Crystals of space group I4_1/amd: elastic constant C33, minimum optical phonon frequency, electronic permittivity and static permittivity

The following table gives calculated elastic constant C33, minimum optical phonon frequency, electronic permittivity and static permittivity for 14 crystals of space group I4_1/amd. The calculations used PBEsol and were carried out with VASP.

| crystal | C33 (GPa) | min. optical phonon at Γ (cm⁻¹) | electronic relative permittivity | static relative permittivity |
|---|---|---|---|---|
| ScInN2 | 326.2 | 140.6 | 9.54 | 45.9 |
| HfSiS4 | 242.3 | -52.8 | 8.78 | 14.7 |
| LiInS2 | 81.0 | 61.5 | 7.94 | 34.4 |
| ZrCO4 | 588.0 | 118.4 | 4.56 | 13.9 |
| BSbO4 | 588.2 | 135.5 | 4.53 | 12.1 |
| LuVO4 | 316.9 | 89.9 | 4.50 | 11.9 |
| LiInO2 | 89.3 | 125.8 | 4.41 | 23.1 |
| YTaO4 | 264.4 | 85.7 | 3.95 | 12.3 |
| SnSiO4 | 440.9 | 128.1 | 3.91 | 12.0 |
| YAsO4 | 318.5 | 85.0 | 3.65 | 9.9 |
| InPO4 | 396.8 | 100.2 | 3.48 | 9.7 |
| SrCrO4 | 177.8 | 62.4 | 3.40 | 7.5 |
| YPO4 | 364.1 | 112.2 | 3.35 | 9.0 |
| NaReO4 | 46.7 | -58.5 | 2.52 | 4.8 |

ScInN2 shows the highest minimum optical phonon frequency in the set, 140.6 cm⁻¹, while NaReO4 shows the lowest, -58.5 cm⁻¹. Crystals with a higher elastic constant C33 tend to have a higher minimum optical phonon frequency as well, although the relation is not strict. The tendency does not hold for YAsO4 and LiInO2. Although the elastic constant C33 of YAsO4 is higher (318.5 GPa compared with 89.3 GPa), its minimum optical phonon frequency, 85.0 cm⁻¹, is lower than that of LiInO2, 125.8 cm⁻¹. Another exception is found for ZrCO4 and ScInN2. Of the two, ZrCO4 has the higher elastic constant C33, at 588.0 GPa against 326.2 GPa, while its minimum optical phonon frequency (118.4 cm⁻¹) is lower than that of ScInN2 (140.6 cm⁻¹). Where a phonon frequency in the table is negative, it should be read as an imaginary frequency. This indicates that the structure is unstable in the form considered.